Density and lattice parameter a of crystals of space group Pm-3n that contain oxygen

This table holds density and lattice parameter a for 8 crystals of space group Pm-3n that contain oxygen. The calculations used PBE as implemented in VASP. Unlike the other columns, the mean atomic mass follows directly from the formula.

| crystal | density (g/cm³) | a (Å) | mean atomic mass (u) |
|---|---|---|---|
| MgO | 2.25 | 5.6270 | 20.2 |
| ZnO | 4.44 | 5.6713 | 40.7 |
| MgNi3O4 | 5.76 | 5.3416 | 33.0 |
| ZnNi3O4 | 6.59 | 5.3607 | 38.2 |
| ZnPd3O4 | 7.84 | 5.7484 | 56.1 |
| Ni3HgO4 | 8.57 | 5.5477 | 55.1 |
| CaPt3O4 | 11.38 | 5.8598 | 86.2 |
| SrPt3O4 | 11.74 | 5.9299 | 92.1 |

- The mean atomic mass and the density mostly go together: a higher mean atomic mass usually means a higher density.
- Not all crystals follow this. ZnO has a higher mean atomic mass than MgNi3O4, 40.7 u against 33.0 u. Its density, 4.44 g/cm³, is still lower than the 5.76 g/cm³ of MgNi3O4.
- For ZnO, the volume per atom is 15.2 Å³. For MgNi3O4, it is 9.5 Å³. Because density is mean atomic mass divided by volume per atom, this extra room makes ZnO the less dense one despite its heavier atoms.
- The density is highest for SrPt3O4, with 11.74 g/cm³, and lowest for MgO, with 2.25 g/cm³.